**Transverse speed of sound, elastic constant C11, longitudinal speed of sound and volume per atom of crystals that contain strontium**

This table contains 8 crystals that contain strontium with their transverse speed of sound, elastic constant C11, longitudinal speed of sound and volume per atom, calculated with PET-MAD-S 1.6 in UPET.

| crystal | structure | transverse speed of sound (km/s) | C11 (GPa) | longitudinal speed of sound (km/s) | volume per atom (Å³) |
|---|---|---|---|---|---|
| CsSr2AsI2 | P-6m2 | 1.36 | 26.3 | 2.717 | 40.8 |
| Sr2ZnPt | R3m | 1.68 | 65.7 | 3.171 | 33.3 |
| Sr3SeS2 | P-3m1 | 2.89 | 91.7 | 4.889 | 28.7 |
| SrAgSeCl | P4/nmm | 1.90 | 77.3 | 3.578 | 24.5 |
| SrPdP | P6_3/mmc | 2.43 | 142.6 | 4.611 | 21.9 |
| BaSrH4 | P4/mmm | 2.89 | 68.7 | 4.490 | 18.6 |
| SrWO4 | I4_1/amd | 2.08 | 128.3 | 4.254 | 16.9 |
| LiSrH3 | cubic perovskite | 4.01 | 92.9 | 5.838 | 11.0 |

The largest value of elastic constant C11 belongs to SrPdP (142.6 GPa), the smallest to CsSr2AsI2 (26.3 GPa). Elastic constant C11 and volume per atom tend to move in opposite directions across the table. The tendency does not hold for Sr3SeS2 compared with BaSrH4. Although Sr3SeS2 has the higher elastic constant C11 (91.7 GPa, against 68.7 GPa for BaSrH4), its volume per atom of 28.7 Å³ is larger than the 18.6 Å³ of BaSrH4. Sr3SeS2 and LiSrH3 have nearly the same elastic constant C11 (91.7 GPa and 92.9 GPa) but clearly different volume per atom (28.7 Å³ and 11.0 Å³).